We report product of resistivity and mean free path, density of states near the Fermi level, basal-plane Drude plasma energy and mean nearest-neighbour distance of 9 crystals of two elements, all computed with PBE+rVV10L using VASP 6.6.1.

<table>
<tr><th>crystal</th><th>structure</th><th>resistivity × mean free path (×10⁻¹⁶ Ω m²)</th><th>DOS within 0.2 eV of the Fermi level (states/eV per atom)</th><th>basal-plane Drude plasma energy (eV)</th><th>mean nearest-neighbour distance (Å)</th></tr>
<tr><td>NbN</td><td>WC type</td><td>63.26</td><td>0.112</td><td>1.629</td><td>2.230</td></tr>
<tr><td>TaAl3</td><td>I4/mmm</td><td>48.30</td><td>0.162</td><td>1.905</td><td>2.724</td></tr>
<tr><td>NbP</td><td>WC type</td><td>44.07</td><td>0.255</td><td>1.879</td><td>2.540</td></tr>
<tr><td>TaB2</td><td>P6/mmm</td><td>5.81</td><td>0.336</td><td>8.940</td><td>2.006</td></tr>
<tr><td>NbB2</td><td>P6/mmm</td><td>6.03</td><td>0.342</td><td>8.335</td><td>2.009</td></tr>
<tr><td>AlNi</td><td>CsCl type</td><td>7.39</td><td>0.421</td><td>7.132</td><td>2.499</td></tr>
<tr><td>MoB2</td><td>P6/mmm</td><td>5.22</td><td>0.497</td><td>7.852</td><td>1.968</td></tr>
<tr><td>NbC</td><td>WC type</td><td>7.09</td><td>0.830</td><td>5.544</td><td>2.271</td></tr>
<tr><td>TiAl</td><td>P4/mmm</td><td>8.97</td><td>0.913</td><td>4.987</td><td>2.818</td></tr>
</table>

Among these crystals, TaB2 shows the highest basal-plane Drude plasma energy and NbN the lowest, with 8.940 eV and 1.629 eV. Crystals with a higher basal-plane Drude plasma energy mostly have a smaller product of resistivity and mean free path. One departure: TaAl3 exceeds NbP in basal-plane Drude plasma energy (1.905 eV against 1.879 eV), while its product of resistivity and mean free path of 48.30 ×10⁻¹⁶ Ω m² is larger than the 44.07 ×10⁻¹⁶ Ω m² of NbP.